## Antimony-doped crystals: change in volume per atom and density of states near the Fermi level

The table below lists the change in volume per atom and density of states near the Fermi level of 12 antimony-doped crystals, all calculated with PBEsol in the unnamed code.

```
crystal     crystal structure                      defect  change in volume (%)  DOS within 0.4 eV of the Fermi level (states/eV per atom)
Si7Ge2SnC6                 Pm  Sb-doped, cell of 32 atoms                 2.137                                                       0.15
Bi2TeO2                I4/mmm  Sb-doped, cell of 25 atoms                 0.709                                                       0.17
Co2NiSi6                P-3m1  Sb-doped, cell of 36 atoms                 2.400                                                       0.22
CdSe                rock salt  Sb-doped, cell of 54 atoms                 0.708                                                       0.23
ZrTaNb2N4                P3m1  Sb-doped, cell of 32 atoms                 2.186                                                       0.29
ZrTi2NbSi8                 Cm  Sb-doped, cell of 48 atoms                 1.616                                                       0.37
YSi2                 I4_1/amd  Sb-doped, cell of 54 atoms                 1.738                                                       0.41
MoP                   WC type  Sb-doped, cell of 36 atoms                 2.656                                                       0.41
Hf2SiC                 Pmn2_1  Sb-doped, cell of 32 atoms                 2.728                                                       0.47
Ta2Mo2CN                I-4m2  Sb-doped, cell of 30 atoms                 1.750                                                       0.49
CoSn2                  I4/mcm  Sb-doped, cell of 24 atoms                 0.164                                                       0.54
FeCo2Ge               Heusler  Sb-doped, cell of 32 atoms                 1.749                                                       1.16
```

Sorting by density of states near the Fermi level tells little about change in volume per atom. The two look unrelated in this set.